### A table of net spin moment per atom and work function for single layers

Here we look at 8 single layers. For each of them the table gives the net spin moment per atom and work function, calculated with PBE in Quantum ESPRESSO. The crystal structures were relaxed beforehand with PBEsol, a different method from the one used for these values.

| crystal | net moment per atom (μB) | work function (eV) |
|---|---|---|
| VCrCl6 | 0.62 | 5.807 |
| VCl3 | 0.50 | 5.730 |
| TaCrS4 | 0.45 | 5.569 |
| TaCrSe4 | 0.42 | 4.992 |
| IrMoS4 | 0.16 | 4.830 |
| CrPbTe3 | 0.57 | 4.785 |
| TaCrTe4 | 0.44 | 4.534 |
| CrGeTe3 | 0.60 | 4.484 |

The net spin moment per atom and the work function seem to vary independently of each other in this table. Among the crystals in the table, VCrCl6 has the largest net spin moment per atom (0.62 μB), and IrMoS4 has the smallest net spin moment per atom (0.16 μB).